Each row of the table is one of 8 crystals of space group P31m. The columns hold effective hole mass and lattice parameter c, and these were computed in SIESTA with PBEsol.

| crystal | hole mass (mₑ) | c (Å) |
|---|---|---|
| Na2SeO | 2.0 | 4.834 |
| Sc2AlB3N6 | 1.2 | 4.861 |
| ZrSi5C6 | 1.1 | 5.070 |
| Si5SnC6 | 0.7 | 5.195 |
| Si5PbC6 | 0.7 | 5.239 |
| Al2GaAg3S6 | 0.6 | 6.820 |
| MgZn3Cd2O6 | 0.4 | 5.394 |
| Al6P5N | 0.4 | 6.122 |

Compare the columns for lattice parameter c and effective hole mass. Where the lattice parameter c is larger, the effective hole mass is mostly smaller. Not every pair fits. Compare Al2GaAg3S6 (lattice parameter c 6.820 Å, effective hole mass 0.6 mₑ) with MgZn3Cd2O6 (lattice parameter c 5.394 Å, effective hole mass 0.4 mₑ). The lattice parameter c is larger for Al2GaAg3S6, and yet the effective hole mass is larger. A useful pair is Na2SeO and Sc2AlB3N6. Their lattice parameter c is almost equal (4.834 Å and 4.861 Å), but the effective hole mass is 2.0 mₑ for Na2SeO and 1.2 mₑ for Sc2AlB3N6.